For 8 crystals that contain lutetium, the table gives the minimum direct gaps as calculated with HSE03 in the unnamed code. The structures used here are those relaxed with r2SCAN. The mean atomic mass is not a calculated result. It follows from the formula.

```
crystal     structure  minimum direct gap (eV)  mean atomic mass (u)
Lu3YNi4Sb4      P-43m                     0.26                 111.3
LaLuIn2O6       I-42m                     3.45                  64.0
LaLuY2O6        I-42m                     4.01                  58.8
LaLuGa2O6       I-42m                     5.11                  54.9
LaLuSc2O6       I-42m                     4.63                  50.0
LuInSi2O7          C2                     5.15                  41.6
LuYSi2O7           C2                     6.31                  39.3
LuScSi2O7          C2                     6.44                  35.3
```

The mean atomic mass tends to fall as the minimum direct gap rises. Compare LaLuGa2O6 with LaLuSc2O6: the minimum direct gap is 5.11 eV and 4.63 eV, so LaLuGa2O6 has the larger minimum direct gap. The mean atomic mass of LaLuGa2O6 (54.9 u) is nevertheless higher than that of LaLuSc2O6 (50.0 u). The largest minimum direct gap belongs to LuScSi2O7 (6.44 eV), the smallest minimum direct gap to Lu3YNi4Sb4 (0.26 eV). Of the crystals in the table, 3 contain silicon. Their mean minimum direct gap is 5.97 eV, against 3.49 eV for the remaining ones.